## Crystals of space group Pm that contain oxygen, calculated lattice parameter a and density

For 8 crystals of space group Pm that contain oxygen, the table lists lattice parameter a and density as calculated at the PET-OMat-S+D3(BJ) level in UPET 0.3.1. Note on the table: the mean atomic mass is taken from the formula and is not a calculated quantity.

| crystal | a (Å) | density (g/cm³) | mean atomic mass (u) |
|---|---|---|---|
| NbVO5 | 3.79 | 4.2 | 32 |
| SiGe2SnO8 | 4.47 | 5.9 | 35 |
| TaNbV2O10 | 3.79 | 5.0 | 38 |
| HfMoO5 | 3.89 | 6.2 | 51 |
| BaTi2PbO6 | 3.96 | 6.9 | 54 |
| Ta3VO10 | 3.89 | 6.6 | 54 |
| ZnSnO2 | 4.78 | 6.0 | 54 |
| MgZnBi4O12 | 5.40 | 7.6 | 62 |

As a rule, a larger lattice parameter a goes with a higher mean atomic mass in this table, with some exceptions. SiGe2SnO8 and Ta3VO10 go against this: SiGe2SnO8 has the larger lattice parameter a of the two (4.47 Å against 3.89 Å), yet its mean atomic mass is lower (35 u against 54 u). Mean lattice parameter a: 3.82 Å for the 3 crystals that contain vanadium, 4.50 Å for the rest.

I cannot tell from these calculations whether every crystal listed can be made, and some are known only on paper.